For 19 point defects in crystals that contain tungsten, the distance to the site's neighbours and substitution energy were calculated with SevenNet-0 in SevenNet 0.13.0. The results are given below.

| crystal | crystal structure | defect | mean distance to neighbours (Å) | substitution energy (eV) |
|---|---|---|---|---|
| WSiGe | I4mm | Sn-doped, cell of 27 atoms | 2.76 | 1.03 |
| NbWC | P3m1 | Fe-doped, cell of 27 atoms | 2.12 | 1.01 |
| Ta2NbAl12W | Pmmm | Zn-doped, cell of 32 atoms | 2.83 | 0.73 |
| W2B | I4/mcm | Ta-doped, cell of 24 atoms | 2.80 | -0.79 |
| WTe2 | – | Mo-doped, sheet, cell of 36 atoms | 2.73 | -0.54 |
| Al5CuWMo | P4/mmm | Co-doped, cell of 32 atoms | 2.70 | -0.17 |
| GaW3 | Pm-3n | Al-doped, cell of 32 atoms | 2.79 | -0.50 |
| W | bcc | Pb-doped, cell of 54 atoms | 2.84 | 2.59 |
| VWN2 | Imm2 | Ni-doped, cell of 32 atoms | 2.24 | 2.33 |
| TiAl6W | C2/m | In-doped, cell of 24 atoms | 2.88 | 1.08 |
| WSi2 | I4/mmm | V-doped, cell of 27 atoms | 2.60 | -0.17 |
| VW2Si3Ge3 | Cm | As-doped, cell of 27 atoms | 2.72 | 0.69 |
| CoWSi4 | P4/mmm | Al-doped, cell of 24 atoms | 2.47 | 1.85 |
| WGe2 | Immm | Ta-doped, +0.8% biaxial strain in the (100) plane, cell of 27 atoms | 2.79 | -0.46 |
| WN | wurtzite | Ta-doped, cell of 36 atoms | 2.06 | -1.58 |
| WMo2 | CdI2 type | Zr-doped, cell of 27 atoms | 2.86 | 0.10 |
| WMo | Pmm2 | Zr-doped, cell of 32 atoms | 2.84 | 0.17 |
| Al10WMo | P312 | Cd-doped, cell of 36 atoms | 2.87 | 1.09 |
| Ti9WGe6 | Amm2 | Sb-doped, cell of 32 atoms | 2.84 | 0.78 |

At 2.88 Å, the distance to the site's neighbours of In-doped TiAl6W is the largest in the set. The distance to the site's neighbours of Ta-doped WN, 2.06 Å, is the smallest. In this set, the substitution energy does not follow the distance to the site's neighbours in any clear way. With distance to the site's neighbours values of 2.83 Å and 2.84 Å, Zn-doped Ta2NbAl12W and Pb-doped W are close in distance to the site's neighbours. Their substitution energy values, 0.73 eV and 2.59 eV, are not.

Only neutral defects are considered, and atoms are exchanged with the pure elements in the energies given.